This table records the calculated isotopically pure lattice thermal conductivity at 300 K and shear modulus for 9 crystals that contain sulfur. All calculations were done with PBEsol in VASP 6.6.1.

| crystal | structure | lattice thermal conductivity at 300 K, single isotopes (W/(m K)) | shear modulus (GPa) |
|---|---|---|---|
| Cd3TeSeS | Imm2 | 4.3 | 15.1 |
| Na8Se3S | Pm-3m | 3.3 | 16.1 |
| Na4SeS | P4/mmm | 3.6 | 16.9 |
| Zn2Cd2TeS3 | P3m1 | 1.9 | 19.4 |
| RbLaS2 | R-3m | 3.1 | 23.1 |
| BaS | rock salt | 7.3 | 26.0 |
| LuCuS2 | P3m1 | 7.0 | 38.8 |
| Zn2BeS3 | R3m | 23.4 | 39.6 |
| Zn2BeS3 | P3m1 | 24.5 | 40.1 |

In this set, the shear modulus was highest for Zn2BeS3 (P3m1), with 40.1 GPa, and lowest for Cd3TeSeS, with 15.1 GPa. The isotopically pure lattice thermal conductivity at 300 K and the shear modulus mostly rose together: crystals with a higher isotopically pure lattice thermal conductivity at 300 K generally showed a higher shear modulus. The tendency did not hold for Cd3TeSeS and Zn2Cd2TeS3. Although the isotopically pure lattice thermal conductivity at 300 K of Cd3TeSeS was higher (4.3 W/(m K), compared with 1.9 W/(m K)), its shear modulus came out lower (15.1 GPa, compared with 19.4 GPa). Likewise, RbLaS2 had a shear modulus of 23.1 GPa while Na4SeS had one of 16.9 GPa, which was lower, even though Na4SeS had the higher isotopically pure lattice thermal conductivity at 300 K (3.6 W/(m K) against 3.1 W/(m K)). Averaged over the 3 crystals that contain selenium, the shear modulus was 16.0 GPa. For the other crystals, the mean was 31.2 GPa.